### Calculated mean nearest-neighbour distance, density of states near the Fermi level, layer spacing and work function of sheets that contain tellurium

Calculated values of the mean nearest-neighbour distance, density of states near the Fermi level, layer spacing and work function are presented for 6 sheets that contain tellurium. The calculations were carried out with Quantum ESPRESSO at the PBE+D3(BJ) level.

| crystal | form | mean nearest-neighbour distance (Å) | DOS within 0.2 eV of the Fermi level (states/eV per atom) | layer spacing (Å) | work function (eV) |
|---|---|---|---|---|---|
| B2TeS2 | parallel, S over a deeper S | 2.0455 | 0.292 | 9.5806 | 3.71 |
| CuTe | 2 layers | 2.5930 | 0.356 | 6.8598 | 4.40 |
| As2TeC2 | 2 layers | 2.0766 | 0.216 | 9.1819 | 4.64 |
| SiTe2 | 2 layers | 2.7102 | 0.469 | 6.5657 | 4.73 |
| Ge2P2Te | 3 layers | 2.4289 | 0.408 | 10.1166 | 5.04 |
| In2Te3 | 2 layers | 2.9347 | 0.361 | 9.3605 | 5.18 |

Across the table, the work function spans from 3.71 eV in B2TeS2 up to 5.18 eV in In2Te3. In broad terms, the mean nearest-neighbour distance tends to be larger where the work function is larger. One exception is As2TeC2 relative to CuTe. The work function is 4.64 eV for As2TeC2 and 4.40 eV for CuTe, but the mean nearest-neighbour distance of As2TeC2, 2.0766 Å, is smaller than the 2.5930 Å of CuTe.